Table of formation energy, shear modulus and maximum zone-centre phonon frequency without LO shift for crystals of space group Pm that contain nitrogen

I calculated formation energy, shear modulus and maximum zone-centre phonon frequency without LO shift for 12 crystals of space group Pm that contain nitrogen with MACE-MPA-0, using MACE 0.3.16. The results are collected in the table below.

\begin{tabular}{lrrr}
\hline
crystal & formation energy (eV/atom) & shear modulus (GPa) & max. phonon at Γ, no LO shift (cm⁻¹) \\
\hline
YAl2GaN4 & -1.104 & 55.7 & 702 \\
YScInN3 & -1.102 & 96.7 & 575 \\
Ti2Ta2CN & -0.873 & 90.4 & 591 \\
TiTa2CN2 & -0.839 & 90.5 & 601 \\
Ti2Mo2CN & -0.696 & 85.3 & 560 \\
Al3Ga3In2N8 & -0.680 & 86.9 & 756 \\
Al6As4PN & -0.531 & 34.0 & 591 \\
ScGa3In4N8 & -0.339 & 56.6 & 636 \\
Ga5In3N8 & -0.297 & 71.7 & 642 \\
Ga6As4PN & -0.279 & 33.9 & 457 \\
In6As4PN & -0.126 & 23.5 & 448 \\
Ga3In3As4N2 & -0.109 & 28.2 & 468 \\
\hline
\end{tabular}

In most cases a higher shear modulus goes along with a lower formation energy. Al3Ga3In2N8 and YAl2GaN4 are an exception. Al3Ga3In2N8 has the higher shear modulus (86.9 GPa against 55.7 GPa). Yet its formation energy is higher, at -0.680 eV/atom against -1.104 eV/atom.